### Formation energy, lattice parameter a and density across crystals of space group I4mm

The table below lists the formation energy, lattice parameter a and density of 9 crystals of space group I4mm, calculated with PBE+D3 in CP2K. We should add that the mean atomic mass does not come from the calculations, since it is fixed by the chemical formula alone.

| crystal | formation energy (eV/atom) | a (Å) | mean atomic mass (u) | density (g/cm³) |
|---|---|---|---|---|
| Ca4BiAs | -0.8790 | 4.6865 | 74.04 | 4.093 |
| SrAuSi3 | -0.3994 | 4.3869 | 73.77 | 6.428 |
| ZnCdSn2O4 | -1.0502 | 5.6361 | 59.90 | 5.573 |
| Ca4SbAs | -0.9516 | 4.6408 | 59.50 | 3.391 |
| Ca4SnAs | -0.7357 | 4.6159 | 58.99 | 3.324 |
| SrCdSi3 | -0.0819 | 4.6009 | 56.86 | 4.498 |
| ZnCuSn2O4 | -0.9174 | 5.5110 | 53.79 | 5.429 |
| CaZnSn2O4 | -1.5298 | 5.6424 | 50.86 | 4.627 |
| MgZnSn2O4 | -1.3819 | 5.5495 | 48.89 | 4.656 |

The formation energy is highest for SrCdSi3, where it reaches -0.0819 eV/atom, and lowest for CaZnSn2O4, where it comes to -1.5298 eV/atom. The table suggests that the lattice parameter a generally runs against the formation energy: crystals whose formation energy is higher mostly have a lattice parameter a that is smaller. The tendency does not hold for Ca4BiAs and Ca4SbAs. With a higher formation energy (-0.8790 eV/atom against -0.9516 eV/atom), Ca4BiAs still has a larger lattice parameter a (4.6865 Å against 4.6408 Å). If we separate out the 4 crystals that contain oxygen, their mean formation energy comes to -1.2198 eV/atom, compared with -0.6095 eV/atom for the others.